**A table of volume per atom and formation energy for crystals that contain lithium**

The values in the table below are the volume per atom and formation energy of 15 crystals that contain lithium, calculated with PET-OMAD-S+D3(BJ) using UPET.

```
crystal       structure  volume per atom (Å³)  formation energy (eV/atom)
LiBr          CsCl type                  19.7                       −1.52
LiCl           wurtzite                  19.2                       −1.93
NaLi2Sb         Heusler                  17.8                       −0.66
LiGaSeS            P2/c                  16.7                       −0.93
LiGaS2            P-3m1                  15.5                       −1.07
LiBr           wurtzite                  23.2                       −1.74
NaLi2As         Heusler                  15.0                       −0.68
LiBr          rock salt                  18.7                       −1.80
LiAlSi2N4           I-4                   9.5                       −1.40
LiGaSeS            P2/m                  16.8                       −0.92
LiBr        zinc blende                  23.2                       −1.74
NaLi2Bi         Heusler                  19.0                       −0.58
LiGaSe2           P-3m1                  18.0                       −0.80
Li5AgCl6           C2/m                  16.2                       −1.71
LiInCd2Se4        I-42m                  25.9                       −0.64
```

The highest formation energy belongs to NaLi2Bi and the lowest formation energy belongs to LiCl, with values of −0.58 eV/atom and −1.93 eV/atom. The volume per atom and the formation energy do not seem to be connected in any obvious way here. With each step down the group for the one element that changes, the formation energy increases, as the series NaLi2As −0.68 eV/atom, NaLi2Sb −0.66 eV/atom, NaLi2Bi −0.58 eV/atom shows.